# Crystals that contain platinum: volume per atom, density and Poisson's ratio

The table gives calculated values of the volume per atom, density and Poisson's ratio for 9 crystals that contain platinum. The calculations were done in SevenNet with SevenNet-l3i5. It should be said that the mean atomic mass is taken from the formula and not from the calculations.

| crystal | structure | mean atomic mass (u) | volume per atom (Å³) | density (g/cm³) | Poisson's ratio |
|---|---|---|---|---|---|
| Al3CuPt | P-3m1 | 68 | 15.74 | 7.2 | 0.3804 |
| InPtRuSb | Cm | 133 | 19.65 | 11.3 | 0.4076 |
| MnFe2Pd4Pt5 | Pmm2 | 131 | 15.01 | 14.5 | 0.3323 |
| SrZnPt | Ima2 | 116 | 22.63 | 8.5 | 0.3748 |
| V2NiPt5Si8 | Pm | 85 | 14.42 | 9.8 | 0.3668 |
| Pt4Si3Ge5 | P-43m | 102 | 17.34 | 9.8 | 0.4609 |
| Pt4SiGe | Pmc2_1 | 147 | 15.52 | 15.7 | 0.4538 |
| Co2NiPt | P4/mmm | 93 | 12.19 | 12.7 | 0.3142 |
| FeCoPt6 | P4mm | 161 | 14.57 | 18.3 | 0.3393 |

The largest volume per atom is found for SrZnPt and the smallest for Co2NiPt, with values of 22.63 Å³ and 12.19 Å³. There is a general tendency for the Poisson's ratio and the volume per atom to rise together, so a higher Poisson's ratio usually comes with a larger volume per atom. An exception is Pt4SiGe: its Poisson's ratio is higher than that of SrZnPt (0.4538 against 0.3748), yet its volume per atom is smaller (15.52 Å³ against 22.63 Å³). Al3CuPt and SrZnPt have nearly the same Poisson's ratio (0.3804 and 0.3748), but their volume per atom is clearly different, 15.74 Å³ for Al3CuPt and 22.63 Å³ for SrZnPt.